The band gap, ionisation energy and electron affinity in this table belong to 10 films with (11-20) faces and result from calculations with PBE in CP2K. The structures come from an earlier relaxation with LDA, not with the method used here.

| crystal | crystal structure | film | band gap (eV) | ionisation energy (eV) | electron affinity (eV) |
|---|---|---|---|---|---|
| Si2GeC(11-20) | P3m1 | 3.4 Å | 0.6 | 4.8 | 4.20 |
| ZnCdTeSe(11-20) | R3m | 6.3 Å | 1.7 | 5.3 | 3.66 |
| InAgAsI(11-20) | R3m | 4.3 Å | 1.9 | 5.3 | 3.41 |
| ScGaN2(11-20) | R-3m | 9.3 Å | 1.2 | 4.0 | 2.79 |
| MgSnSeS(11-20) | R3m | 5.9 Å | 1.7 | 5.0 | 3.29 |
| InN(11-20) | wurtzite | 7.0 Å | 0.5 | 5.3 | 4.72 |
| LiGaO2(11-20) | R-3m | 7.2 Å | 2.6 | 5.8 | 3.19 |
| YAlO3(11-20) | P3m1 | 9.9 Å | 2.9 | 4.6 | 1.71 |
| Al2AsP(11-20) | P3m1 | 5.9 Å | 1.1 | 5.7 | 4.57 |
| MgSnTeS(11-20) | R3m | 6.1 Å | 1.4 | 4.8 | 3.35 |

You can see a tendency for the band gap to be smaller where the electron affinity is larger. The tendency breaks for InAgAsI(11-20) and ScGaN2(11-20). With 3.41 eV against 2.79 eV, the electron affinity of InAgAsI(11-20) is larger, yet its band gap (1.9 eV) is larger than that of ScGaN2(11-20) (1.2 eV). The band gap ranges from 0.5 eV for InN(11-20) up to 2.9 eV for YAlO3(11-20).